The numbers below are calculated, not measured: elastic constant C33, volume per atom and formation energy for 10 crystals that contain nickel, obtained with SevenNet-l3i5 in SevenNet. The mean atomic mass column needs no calculation at all, since the formula fixes it.

```
crystal            C33 (GPa)  volume per atom (Å³)  mean atomic mass (u)  formation energy (eV/atom)
Cr3NiBi4 (P-3m1)          84                 22.98                   131                      0.2747
Ni2Pd (CdI2 type)        329                 12.67                    75                      0.0599
Ni5Pd (P-6m2)            369                 11.74                    67                      0.0513
NiMo (P4/mmm)            338                 13.17                    77                     -0.0168
MnNi6Pt (P4/mmm)         245                 11.48                    75                     -0.0691
Mn2Ni5Pt (P4/mmm)        229                 12.03                    75                     -0.1391
Mg3Ni8Pd (P-4m2)         196                 12.99                    54                     -0.1854
GaNi5As (P4/mmm)         190                 12.34                    63                     -0.2770
NiPt2Sn (P4/mmm)         261                 15.67                   142                     -0.3893
Mn3Ni3AsP2 (P-6)         220                 11.93                    53                     -0.4956
```

- If you compare the volume per atom column with the elastic constant C33 column, there is no clear pattern between them in this set.
- Among the 3 crystals that contain palladium, the mean elastic constant C33 is 298 GPa. The remaining crystals give 224 GPa.
- Compare Ni5Pd and Mn3Ni3AsP2. Their volume per atom is almost equal, 11.74 Å³ and 11.93 Å³, while the elastic constant C33 is 369 GPa for Ni5Pd and 220 GPa for Mn3Ni3AsP2.